The table covers 7 point defects in crystals that contain silicon. Each row gives outward shift of the neighbours and maximum shift of a host atom as calculated with PBEsol, using GPAW.

| crystal | crystal structure | defect | mean outward shift of neighbours (Å) | max. shift of a host atom (Å) |
|---|---|---|---|---|
| Si2GeC | Cm | Si-on-C antisite (site 3 of 3), cell of 24 atoms | 0.27 | 0.307 |
| ZrSiO | P4/nmm | O vacancy, cell of 23 atoms | 0.03 | 0.068 |
| ZrBeSi | Cmcm | Si vacancy, +0.75% biaxial strain in the (10-10) plane, cell of 23 atoms | -0.14 | 0.170 |
| Si5GeN8 | Pm | Si vacancy (site 1 of 5), cell of 27 atoms | 0.07 | 0.163 |
| SiGe7 | P3m1 | Ge vacancy (site 4 of 7), cell of 31 atoms | -0.29 | 0.354 |
| Si2PbC3 | P6_3mc | C vacancy (next to 4 Si), cell of 35 atoms | 0.01 | 0.243 |
| WMoSi4 | P4/mmm | Si vacancy (next to 1 Mo, 5 Si and 4 W), cell of 23 atoms | -0.03 | 0.123 |

Here the outward shift of the neighbours and the maximum shift of a host atom seem unrelated, at least in any way the table makes clear. The Si-on-C antisite in Si2GeC has the largest outward shift of the neighbours in the table, 0.27 Å, and the Ge vacancy in SiGe7 the smallest, -0.29 Å.